Comparing maximum shift of a host atom and defect formation energy in point defects in crystals that contain indium

Each row is one of 13 point defects in crystals that contain indium, with its maximum shift of a host atom and defect formation energy as calculated with PBEsol in GPAW 26.7.0.

| crystal | crystal structure | defect | max. shift of a host atom (Å) | defect formation energy (eV) |
|---|---|---|---|---|
| AlGaInAs3 | P3m1 | Ga-on-Al antisite, cell of 24 atoms | 0.01 | 0.262 |
| InCuSn2P4 | I-4 | Sn vacancy (site 1 of 2), cell of 31 atoms | 0.29 | 3.566 |
| InAs | wurtzite | As interstitial, cell of 37 atoms | 1.47 | 2.197 |
| ScZnInO4 | R3m | F interstitial, cell of 29 atoms | 0.29 | −0.884 |
| AlGa2InSb4 | R3m | Al-on-Ga antisite (site 1 of 2), cell of 32 atoms | 0.01 | 0.017 |
| AlIn2P3 | P3m1 | P-on-Al antisite, cell of 24 atoms | 0.17 | 2.544 |
| GaInAs2 | R3m | As-on-In antisite, cell of 28 atoms | 0.09 | 1.553 |
| InN | zinc blende | N interstitial, cell of 33 atoms | 0.61 | 3.354 |
| GaInPt | half-Heusler | Pt-on-In antisite, cell of 24 atoms | 0.05 | 0.556 |
| ZnIn2Se4 | I-4 | In vacancy (site 1 of 2), cell of 34 atoms | 1.37 | 3.824 |
| AlInAs2 | P-4m2 | As vacancy, cell of 31 atoms | 0.56 | 3.126 |
| Al2In2As3P | R3m | P-on-Al antisite (next to 1 As and 3 P), cell of 32 atoms | 0.17 | 2.401 |
| LuInAu2 | Heusler | Lu vacancy, cell of 31 atoms | 0.33 | 2.967 |

As a rough rule in this table, a larger maximum shift of a host atom goes along with a higher defect formation energy, with some exceptions. Not every pair fits. With 1.47 Å, the As interstitial in InAs has a larger maximum shift of a host atom than the Sn vacancy in InCuSn2P4 (0.29 Å), and still its defect formation energy of 2.197 eV is lower than that of the Sn vacancy in InCuSn2P4, 3.566 eV. Averaging the maximum shift of a host atom over the 4 crystals that contain gallium gives 0.04 Å. Over the others it gives 0.58 Å. The defects are neutral, and their energies are for atoms exchanged with the pure elements.